## Calculated mean nearest-neighbour distance and density of crystals of four elements

Using VASP with PBEsol, we calculated the mean nearest-neighbour distance and density of 14 crystals of four elements. The results are tabulated here. No calculation enters the mean atomic mass, which is fixed by the formula.

| crystal | structure | mean nearest-neighbour distance (Å) | density (g/cm³) | mean atomic mass (u) |
|---|---|---|---|---|
| Cu5Ag4Sn2Sb | Cm | 2.7381 | 9.602 | 92 |
| Pd2PtSnTe4 | Pm | 2.6515 | 9.171 | 130 |
| SrAg3AuSb2 | R3m | 2.8550 | 9.011 | 122 |
| NbCrMo2C2 | P3m1 | 2.0669 | 8.327 | 60 |
| Hg4Te2SeS | P3m1 | 2.6809 | 7.865 | 146 |
| ZrNiSiGe | Pmn2_1 | 2.4463 | 7.004 | 63 |
| Zn2Hg3Se2S3 | R3m | 2.4316 | 6.768 | 99 |
| Cd5HgTe5Se | Cm | 2.7558 | 6.160 | 123 |
| Li2La2Si2Pb | Cmc2_1 | 2.7686 | 5.862 | 79 |
| Sn4TeSeS2 | Pm | 2.6855 | 5.848 | 93 |
| SnGeSiC | Cm | 2.0915 | 5.357 | 58 |
| SrZn2SbP | P3m1 | 2.6354 | 5.325 | 74 |
| MgZnTeSe | P3m1 | 2.5263 | 4.510 | 74 |
| Mg2SiSnN4 | I-42m | 1.8836 | 4.316 | 31 |

Mean nearest-neighbour distances range from 1.8836 Å for Mg2SiSnN4 to 2.8550 Å for SrAg3AuSb2. Crystals with a higher mean atomic mass tend to have a larger mean nearest-neighbour distance as well. This does not hold for Pd2PtSnTe4 and Li2La2Si2Pb: Pd2PtSnTe4 has the higher mean atomic mass (130 u against 79 u), but its mean nearest-neighbour distance is smaller (2.6515 Å against 2.7686 Å).